For 8 antimony-doped crystals, the table shows the maximum atomic spin moment and substitution energy. These were obtained from r2SCAN+D3(BJ) calculations in VASP 6.6.1.

\begin{tabular}{lrrrr}
\hline
crystal & crystal structure & defect & max. spin moment of an atom (μB) & substitution energy (eV) \\
\hline
WMoS4 & P-6m2 & Sb-doped, cell of 24 atoms & 0.2 & 5.7 \\
MoSe2 & P6\_3/mmc & Sb-doped, cell of 24 atoms & 0.3 & 4.8 \\
WMoTe2S2 & Cm & Sb-doped, cell of 36 atoms & 0.3 & 4.7 \\
WMoSe4 & P-6m2 & Sb-doped, cell of 24 atoms & 0.2 & 4.6 \\
VWTe2S2 & P-6m2 & Sb-doped, cell of 24 atoms & 1.3 & 3.0 \\
SiS2 & P2\_1/c & Sb-doped, cell of 36 atoms & 0.2 & 2.7 \\
Sn4Se7S & P3m1 & Sb-doped, cell of 36 atoms & 0.2 & 1.9 \\
VMoTe3Se & P3m1 & Sb-doped, cell of 24 atoms & 1.3 & 1.3 \\
\hline
\end{tabular}

For these crystals, the maximum atomic spin moment and the substitution energy appear unrelated. The substitution energy averages 4.5 eV over the 4 crystals that contain tungsten. Over the rest it averages 2.7 eV. The substitution energy of Sb-doped WMoS4 is 5.7 eV, the highest in the table. The substitution energy of Sb-doped VMoTe3Se is 1.3 eV, the lowest.

Each defect is neutral. Its energy is given for atoms exchanged with the pure elements.